**A comparison of defect formation energy, maximum shift of a host atom and outward shift of the neighbours across point defects in crystals that contain carbon**

Using PBEsol in GPAW 26.7.0, I worked out the defect formation energy, maximum shift of a host atom and outward shift of the neighbours for 6 point defects in crystals that contain carbon, and these calculated values make up the table below.

```
crystal    crystal structure                                             defect  defect formation energy (eV)  max. shift of a host atom (Å)  mean outward shift of neighbours (Å)
Si5Sn2C                 Cmm2         Si vacancy (site 1 of 3), cell of 31 atoms                          0.80                           0.56                                 -0.31
Si2Ge2SnC               P3m1        Si vacancy (next to 4 Ge), cell of 23 atoms                          1.98                           0.43                                 -0.40
Si2GeSnC2               P3m1                 C-on-Ge antisite, cell of 24 atoms                         -0.11                           0.28                                 -0.26
Si7SnC8                   Cm          C vacancy (site 5 of 8), cell of 31 atoms                          4.06                           0.09                                  0.07
TaSi3C4                 P3m1                       Ta vacancy, cell of 31 atoms                          3.41                           0.14                                  0.03
Si4SnC5                  R3m  Sn-on-Si antisite (site 4 of 4), cell of 40 atoms                          2.53                           0.20                                  0.17
```

Looking at the defect formation energy, the two ends of the range are the C vacancy in Si7SnC8 at 4.06 eV and the C-on-Ge antisite in Si2GeSnC2 at -0.11 eV. The data suggest that the defect formation energy tends to decrease as the maximum shift of a host atom increases, even if not every crystal follows this. One exception concerns the Si vacancy in Si5Sn2C and the C-on-Ge antisite in Si2GeSnC2. The maximum shift of a host atom is larger for the Si vacancy in Si5Sn2C (0.56 Å) than for the C-on-Ge antisite in Si2GeSnC2 (0.28 Å), while the defect formation energy of the Si vacancy in Si5Sn2C, at 0.80 eV, is higher than that of the C-on-Ge antisite in Si2GeSnC2, at -0.11 eV.

In these results the defects are neutral, and the energies correspond to atoms being exchanged with the pure elements.